Listed below are 10 crystals of space group Pmm2 that contain sulfur with their band gap, bulk modulus, formation energy and lattice parameter a, calculated in the unnamed code at the PBEsol level.

<table>
<tr><th>crystal</th><th>band gap (eV)</th><th>bulk modulus (GPa)</th><th>formation energy (eV/atom)</th><th>a (Å)</th></tr>
<tr><td>HgPb3Te3S</td><td>0.290</td><td>39</td><td>-0.29</td><td>4.4901</td></tr>
<tr><td>Mg3HgTe3S</td><td>1.074</td><td>40</td><td>-0.71</td><td>4.4514</td></tr>
<tr><td>Hg4Te3S</td><td>0.000</td><td>45</td><td>-0.14</td><td>4.4951</td></tr>
<tr><td>ZnHg3Te3S</td><td>0.000</td><td>48</td><td>-0.21</td><td>4.4081</td></tr>
<tr><td>Zn2Hg2Te3S</td><td>0.000</td><td>50</td><td>-0.29</td><td>4.2899</td></tr>
<tr><td>Zn3HgTe3S</td><td>0.503</td><td>52</td><td>-0.38</td><td>4.2660</td></tr>
<tr><td>ZnCdSeS</td><td>0.907</td><td>63</td><td>-0.66</td><td>4.0005</td></tr>
<tr><td>InCuSeS</td><td>0.000</td><td>70</td><td>-0.46</td><td>3.9910</td></tr>
<tr><td>MgZn5S6</td><td>2.212</td><td>75</td><td>-0.92</td><td>3.8173</td></tr>
<tr><td>Mg3Cd3SeS5</td><td>0.598</td><td>79</td><td>-0.98</td><td>3.7801</td></tr>
</table>

In the table, the lattice parameter a of Hg4Te3S (4.4951 Å) is the largest, and that of Mg3Cd3SeS5 (3.7801 Å) the smallest. Across the table, the bulk modulus mostly decreases as the lattice parameter a increases. Hg4Te3S and HgPb3Te3S depart from this tendency. The lattice parameter a of Hg4Te3S is larger (4.4951 Å against 4.4901 Å), but its bulk modulus is higher (45 GPa against 39 GPa). The 6 crystals that contain tellurium have a mean lattice parameter a of 4.4001 Å, the others a mean of 3.8972 Å.